Exercise: density and volume per atom across crystals that contain strontium

Consider 20 crystals that contain strontium. For each of them, density and volume per atom were calculated with PET-MAD-S 1.6, using UPET, and the results are collected in the table.

```
crystal,structure,density (g/cm³),volume per atom (Å³)
Rb2SrZnF6,P4/mmm,4.12,17.650
SrCaO2,P4/mmm,4.23,15.662
BaSrCl2F2,Imma,4.25,21.755
SrSe2,I4/mmm,4.46,30.485
SrCaTi2O6,P4/mmm,4.55,11.663
Sr2CaMoO6,Fm-3m,4.82,14.018
SrTiO3,Amm2,5.10,11.947
Sr2VAlO6,P4/mmm,5.27,11.006
SrCaWMoO8,I-4,5.36,13.812
SrSb2O6,P-31m,5.40,14.588
BaSrTi2O6,P4mm,5.57,12.429
SrGeN2,P4/nmm,5.63,13.894
Sr2MoO4,I4/mmm,5.68,14.004
SrCaSn2O6,Fm-3m,5.80,13.191
SrZn2N2,P-3m1,6.10,13.425
Sr2TiPbO6,P4mm,6.29,13.900
SrWO4,I4_1/a,6.34,14.633
Sr2MgWO6,Fm-3m,6.43,12.371
SrGePbO4,P2_12_12_1,6.53,15.682
SrPd2As2,I4/mmm,7.53,19.869
```

Comparing density with volume per atom row by row, no consistent pattern appears. For any crystal, the density is the mean atomic mass over the volume per atom. In units of u and Å³, this ratio times 1.6605 gives the density in g/cm³. At the top of the range stands SrSe2, with a volume per atom of 30.485 Å³. At the bottom stands Sr2VAlO6, with 11.006 Å³.